## Crystals of space group Amm2 that contain silicon: minimum optical phonon frequency and shear modulus

For 12 crystals of space group Amm2 that contain silicon, minimum optical phonon frequency and shear modulus were computed at the PET-OMat-S level with UPET, as listed below.

| crystal | min. optical phonon at Γ (cm⁻¹) | shear modulus (GPa) |
|---|---|---|
| TaMoSi3Ge | 136.68 | 137.8 |
| TiCoSi4 | 63.14 | 44.4 |
| V2SiGe3 | 134.03 | 96.3 |
| Ti3VSi8 | 174.81 | 91.4 |
| HfTiSi4 | 141.81 | 88.5 |
| HfNbSi4 | 112.19 | 83.4 |
| CoNi5Si2Ge | 134.22 | 76.5 |
| Mg4SiGe3 | 36.82 | 17.6 |
| ZrTiNiSi3 | 115.09 | 61.3 |
| Zr2VPd3Si3 | 86.38 | 70.0 |
| Pd5IrSi2Ge | 52.08 | 47.0 |
| PdPtSi | 49.75 | 48.7 |

The shear modulus is highest for TaMoSi3Ge at 137.8 GPa and lowest for Mg4SiGe3 at 17.6 GPa. Where the shear modulus is higher, the minimum optical phonon frequency is usually higher too. The trend breaks for TaMoSi3Ge and Ti3VSi8. Although the shear modulus of TaMoSi3Ge is higher, at 137.8 GPa against 91.4 GPa, its minimum optical phonon frequency of 136.68 cm⁻¹ is lower than the 174.81 cm⁻¹ of Ti3VSi8.